A data brief on crystals of space group R3m: elastic constant C33, volume per atom, bulk modulus and elastic constant C13

The table below gives the elastic constant C33, volume per atom, bulk modulus and elastic constant C13 of 11 crystals of space group R3m, calculated with PET-OMat-S in UPET 0.3.1.

```
crystal      C33 (GPa)  volume per atom (Å³)  bulk modulus (GPa)  C13 (GPa)
TiMoCN             433                10.080                 272     182.89
Sc2Ga2InN5         363                11.134                 188      88.58
FeCo2Pd2           297                13.038                 175     119.69
TiCoPt3Si10        247                15.707                 131      89.47
Li2V3MnO8          153                10.829                 113      62.25
Si5Sn2             135                24.477                  65      31.54
Ga5As4P            131                23.211                  63      28.85
AlGa4Sb3As2        104                27.620                  49      23.27
Al3Ga4Sb7           96                30.102                  47      22.70
AlIn6Sb4P3          88                31.167                  44      24.59
Mg4ZnCd3Te8         59                34.543                  35      22.65
```

- Of all entries, TiMoCN shows the smallest volume per atom, 10.080 Å³, while Mg4ZnCd3Te8 shows the largest, 34.543 Å³.
- In most cases, a crystal whose volume per atom is larger has a lower elastic constant C33.
- The trend does not hold for FeCo2Pd2 and Li2V3MnO8. Although FeCo2Pd2 has a larger volume per atom (13.038 Å³ versus 10.829 Å³), its elastic constant C33 is higher, at 297 GPa compared with 153 GPa.
- The mean volume per atom is 29.630 Å³ among the 3 crystals that contain antimony and 17.877 Å³ among those that do not.